Listed are 10 point defects in crystals that contain titanium with their outward shift of the neighbours, maximum shift of a host atom and defect formation energy, all computed at the SevenNet-l3i5 level in SevenNet.

| crystal | crystal structure | defect | mean outward shift of neighbours (Å) | max. shift of a host atom (Å) | defect formation energy (eV) |
|---|---|---|---|---|---|
| HfTi3O8 | Cmmm | O vacancy (site 2 of 3), cell of 23 atoms | 0.31 | 0.42 | 4.77 |
| HfTiC2 | R-3m | Ti vacancy, cell of 27 atoms | 0.12 | 0.13 | 7.67 |
| SrTiO3 | Amm2 | O vacancy (site 1 of 2), cell of 39 atoms | 0.10 | 0.29 | 4.93 |
| BaSrTi2O6 | Cm | Ti vacancy (site 1 of 2), cell of 29 atoms | 0.16 | 0.28 | 13.91 |
| HfTiN | Cmmm | N vacancy (next to 2 Hf and 4 Ti), cell of 23 atoms | 0.06 | 0.09 | 4.32 |
| Hf3TiC4 | Cmmm | Hf vacancy (site 1 of 2), cell of 31 atoms | 0.09 | 0.12 | 8.16 |
| ZrTi7N4 | Amm2 | Ti vacancy (site 2 of 4), cell of 23 atoms | 0.14 | 0.19 | 2.76 |
| Ti2AlN | P6_3/mmc | Al-on-Ti antisite, cell of 32 atoms | -0.01 | 0.04 | 1.57 |
| Ti3Ir | Pm-3n | Ti vacancy, cell of 31 atoms | 0.02 | 0.25 | 0.78 |
| LiTi2O4 | spinel | Li-on-Ti antisite, cell of 28 atoms | 0.12 | 0.17 | 0.68 |

The largest maximum shift of a host atom belongs to the O vacancy in HfTi3O8 (0.42 Å), the smallest maximum shift of a host atom to the Al-on-Ti antisite in Ti2AlN (0.04 Å). As a rule, the maximum shift of a host atom is larger where the outward shift of the neighbours is larger. The Ti vacancy in HfTiC2 and the Ti vacancy in Ti3Ir run against the tendency. The Ti vacancy in HfTiC2 has the larger outward shift of the neighbours, 0.12 Å against 0.02 Å, yet the smaller maximum shift of a host atom, 0.13 Å against 0.25 Å. The maximum shift of a host atom averages 0.29 Å among the 4 crystals that contain oxygen and 0.14 Å among the others.

Only neutral defects are considered, and atoms are exchanged with the pure elements in computing their energies.